The table below lists the Fermi velocity, formation energy and mean nearest-neighbour distance of 7 crystals that contain palladium, all calculated with AM05 in VASP.

```json
[
  {"crystal": "Au2Pd", "structure": "I4/mmm", "mean Fermi velocity (×10⁵ m/s)": 9.197, "formation energy (eV/atom)": -0.063, "mean nearest-neighbour distance (Å)": 2.77},
  {"crystal": "AuPd", "structure": "R-3m", "mean Fermi velocity (×10⁵ m/s)": 4.889, "formation energy (eV/atom)": -0.063, "mean nearest-neighbour distance (Å)": 2.80},
  {"crystal": "In2Pd", "structure": "P4/mmm", "mean Fermi velocity (×10⁵ m/s)": 9.774, "formation energy (eV/atom)": -0.363, "mean nearest-neighbour distance (Å)": 2.80},
  {"crystal": "TiPd", "structure": "R-3m", "mean Fermi velocity (×10⁵ m/s)": 3.247, "formation energy (eV/atom)": -0.363, "mean nearest-neighbour distance (Å)": 2.73},
  {"crystal": "TiPd", "structure": "Pmma", "mean Fermi velocity (×10⁵ m/s)": 2.896, "formation energy (eV/atom)": -0.554, "mean nearest-neighbour distance (Å)": 2.70},
  {"crystal": "Ga2PdPt", "structure": "P4/mmm", "mean Fermi velocity (×10⁵ m/s)": 8.302, "formation energy (eV/atom)": -0.573, "mean nearest-neighbour distance (Å)": 2.66},
  {"crystal": "AlPd", "structure": "R-3m", "mean Fermi velocity (×10⁵ m/s)": 9.684, "formation energy (eV/atom)": -0.730, "mean nearest-neighbour distance (Å)": 2.61}
]
```

As a rule, formation energy and mean nearest-neighbour distance move together in this table. A higher formation energy tends to come with a larger mean nearest-neighbour distance, though not in every case. An exception appears with Au2Pd and In2Pd. Although Au2Pd has the higher formation energy (-0.063 eV/atom against -0.363 eV/atom), its mean nearest-neighbour distance of 2.77 Å is smaller than the 2.80 Å of In2Pd.